## Calculated minimum direct gap and lattice parameter a of crystals with the antifluorite structure

Calculations with SCAN in GPAW provided the minimum direct gap and lattice parameter a of the 7 crystals with the antifluorite structure in the table. Mean atomic masses were computed from the formula of each crystal and are not results of the calculations.

| crystal | minimum direct gap (eV) | a (Å) | mean atomic mass (u) |
|---|---|---|---|
| Li2S | 4.93 | 5.698 | 15 |
| Li2O | 5.96 | 4.610 | 10 |
| Ca2Si | 0.80 | 7.151 | 36 |
| Li2Se | 4.06 | 5.995 | 31 |
| Mg2Si | 2.49 | 6.328 | 26 |
| K2Te | 2.61 | 8.147 | 69 |
| Rb2Se | 2.48 | 8.012 | 83 |

The largest minimum direct gap in the table is found for Li2O, with 5.96 eV. The smallest minimum direct gap is that of Ca2Si, with 0.80 eV. A larger lattice parameter a is mostly accompanied by a smaller minimum direct gap in this table. An exception is K2Te: its lattice parameter a is larger than that of Ca2Si (8.147 Å against 7.151 Å), yet its minimum direct gap is larger (2.61 eV against 0.80 eV). The 3 crystals that contain lithium have a mean minimum direct gap of 4.98 eV, compared with 2.10 eV for the others.